Volume per atom and density across crystals that contain iridium

The table below collects the volume per atom and density for 11 crystals that contain iridium, computed with PET-MAD-S 1.6 in UPET 0.3.1. Keep in mind that the mean atomic mass is not an output of the calculations, because the formula fixes it.

```
crystal            volume per atom (Å³)  density (g/cm³)  mean atomic mass (u)
Sr2IrO4 (I4/mmm)                 13.825             7.40                  61.6
LaIrSi3 (I4mm)                   18.072             7.63                  83.1
Ni3IrSi3Ge (Pm)                  12.946             8.42                  65.6
IrF3 (R-3c)                      12.078             8.57                  62.3
IrSn2 (fluorite)                 21.569            11.03                 143.2
CoIrSiGe (P2_1)                  12.909            11.32                  88.0
BaIr2Bi2 (I4/mmm)                26.739            11.67                 187.9
Ir5Sn7 (I4mm)                    19.956            12.43                 149.3
CoIrGe (P6_3/mmc)                12.707            14.10                 107.9
Ir2SiGe (P2_1)                   14.025            14.36                 121.3
Ir3Mo (P-6m2)                    14.570            19.16                 168.2
```

Of all the crystals here, BaIr2Bi2 gives the largest volume per atom, 26.739 Å³, and IrF3 the smallest volume per atom, 12.078 Å³. As a rough rule in this table, a higher mean atomic mass goes along with a larger volume per atom, with some exceptions. One exception is CoIrGe against Sr2IrO4: CoIrGe has the higher mean atomic mass (107.9 u against 61.6 u), yet its volume per atom is smaller, 12.707 Å³ against 13.825 Å³.